I calculated the band gap, volume per atom and formation energy for 10 crystals that contain oxygen with BEEF-vdW, using VASP 6.6.1, and put the results in the table below. The mean atomic mass is taken from the formula, not from any of the calculations.

| crystal | band gap (eV) | volume per atom (Å³) | mean atomic mass (u) | formation energy (eV/atom) |
|---|---|---|---|---|
| La2O3 (P-3m1) | 3.8 | 16.841 | 65.16 | -3.525 |
| BaSrZr2O6 (R3m) | 3.3 | 14.966 | 50.34 | -3.372 |
| Al2O3 (R-3c) | 6.0 | 8.773 | 20.39 | -3.077 |
| TiO2 (rutile) | 1.8 | 10.769 | 26.62 | -3.062 |
| BaNaZr2O6 (P4/mmm) | 0.0 | 14.947 | 43.88 | -2.915 |
| Ta2O5 (Pbam) | 3.1 | 17.465 | 63.13 | -2.810 |
| TaV3O10 (P1) | 1.8 | 11.335 | 35.27 | -2.396 |
| RuSiO4 (Cmmm) | 0.0 | 9.423 | 32.19 | -1.721 |
| Sr3InO (Pm-3m) | 0.0 | 29.173 | 78.74 | -1.337 |
| Zr2Hf2O (P4/mmm) | 0.0 | 18.682 | 111.09 | -1.065 |

Broadly, the crystals with a higher mean atomic mass are the ones with a larger volume per atom, though there are exceptions. It doesn't hold for La2O3 and Ta2O5. With 65.16 u against 63.13 u, La2O3 has the higher mean atomic mass of the two, yet its volume per atom (16.841 Å³) is smaller than that of Ta2O5 (17.465 Å³).